The table below lists the longitudinal speed of sound, transverse speed of sound and Poisson's ratio of 8 crystals that contain hafnium, calculated with PET-OMAD-S in UPET 0.3.1.

\begin{tabular}{lrrr}
\hline
crystal & longitudinal speed of sound (km/s) & transverse speed of sound (km/s) & Poisson's ratio \\
\hline
HfSnO4 (I4\_1md) & 6.045 & 3.02 & 0.3342 \\
HfCu4S4 (I-42m) & 4.742 & 2.45 & 0.3172 \\
ZrHf2MoN4 (P-6m2) & 6.240 & 3.42 & 0.2850 \\
ZrHf2TiN4 (P2/m) & 6.447 & 3.75 & 0.2436 \\
HfTaVC2 (R3m) & 5.684 & 3.33 & 0.2387 \\
HfTiC2 (Cm) & 7.010 & 4.14 & 0.2327 \\
ZrHfSi4 (F222) & 5.948 & 3.51 & 0.2325 \\
HfTiB4 (Pmmm) & 8.050 & 5.21 & 0.1399 \\
\hline
\end{tabular}

HfTiB4 has the highest longitudinal speed of sound in the table, 8.050 km/s, and HfCu4S4 the lowest, 4.742 km/s. As a rule, the transverse speed of sound tends to be higher where the longitudinal speed of sound is higher.

Compare HfSnO4 and HfTaVC2: HfSnO4 has a higher longitudinal speed of sound, 6.045 km/s against 5.684 km/s, and still its transverse speed of sound of 3.02 km/s is lower than the 3.33 km/s of HfTaVC2. The 3 crystals that contain titanium have a mean longitudinal speed of sound of 7.169 km/s, the others one of 5.732 km/s.